Listed below are 9 point defects in crystals that contain phosphorus together with their density of states near the Fermi level and defect formation energy, each obtained from a PBE calculation in VASP.

| crystal | crystal structure | defect | DOS within 0.4 eV of the Fermi level (states/eV per atom) | defect formation energy (eV) |
|---|---|---|---|---|
| LaY3P4 | I4/mmm | Y vacancy (site 2 of 2), cell of 31 atoms | 0.340 | 7.1 |
| Al2Ga4PN5 | P3m1 | N vacancy (site 5 of 5), cell of 35 atoms | 0.151 | 4.8 |
| Al3PN2 | P3m1 | P-on-Al antisite (next to 3 N), cell of 24 atoms | 0.168 | 4.3 |
| Na2Re2AsP | P4mm | As vacancy, +3% biaxial strain in the (001) plane, cell of 23 atoms | 0.601 | 3.1 |
| Ta2AsP | Imm2 | Li interstitial, cell of 37 atoms | 0.211 | 1.1 |
| CuSi2P3 | P3m1 | P vacancy (next to 1 Cu and 3 Si), cell of 23 atoms | 0.301 | 1.0 |
| MnNiP | P-62m | Mn vacancy, cell of 26 atoms | 0.614 | 0.6 |
| SnP3 | R-3m | Sn-on-P antisite, cell of 32 atoms | 0.219 | 0.6 |
| GaInSbP | R3m | P-on-Sb antisite, cell of 28 atoms | 0.138 | −0.6 |

Of the crystals listed, the Mn vacancy in MnNiP has the highest density of states near the Fermi level, at 0.614 states/eV per atom, and the P-on-Sb antisite in GaInSbP the lowest density of states near the Fermi level, at 0.138 states/eV per atom. There is no evident trend linking the defect formation energy to the density of states near the Fermi level across these entries. Defect energies are given for neutral defects, with atoms exchanged with the pure elements.